### Crystals that contain cobalt and their calculated formation energy and density of states near the Fermi level

For 12 crystals that contain cobalt we calculated the formation energy and density of states near the Fermi level with PBEsol, using GPAW 26.7.0, and the results are collected in the table below. Unlike the other columns, the mean atomic mass comes straight from the chemical formula and was not calculated.

| crystal | structure | formation energy (eV/atom) | mean atomic mass (u) | DOS within 0.2 eV of the Fermi level (states/eV per atom) |
|---|---|---|---|---|
| CoIrSi2 | P4/mmm | -0.4307 | 76.8 | 0.72 |
| CoNi4AgSn2 | R3m | 0.0107 | 79.9 | 0.96 |
| Al2GaCo2 | P3m1 | -0.3977 | 48.3 | 0.80 |
| Co3Cu | Cmmm | 0.1248 | 60.1 | 1.10 |
| Al4CoNiPd2 | I4mm | -0.7026 | 54.8 | 0.52 |
| Mn6CoMo | P-6m2 | 0.0691 | 60.6 | 1.31 |
| CrCo | P4/mmm | 0.0007 | 55.5 | 0.79 |
| CoSn2 | I4/mcm | -0.1460 | 98.8 | 0.49 |
| Al2CoNi3 | P4mm | -0.3682 | 48.2 | 1.04 |
| CoAs | wurtzite | 0.0349 | 66.9 | 0.91 |
| Mn5Co4Pd | P4/mmm | 0.0382 | 61.7 | 0.80 |
| Al3Co | P-3m1 | -0.1388 | 35.0 | 0.54 |

As a rule, though not in every case, the crystals with a higher formation energy are also those with a higher density of states near the Fermi level. Mn5Co4Pd and Al2CoNi3 go against this tendency: with a formation energy of 0.0382 eV/atom, Mn5Co4Pd exceeds Al2CoNi3 (-0.3682 eV/atom) in this respect, yet its density of states near the Fermi level, 0.80 states/eV per atom, is lower than that of Al2CoNi3, 1.04 states/eV per atom.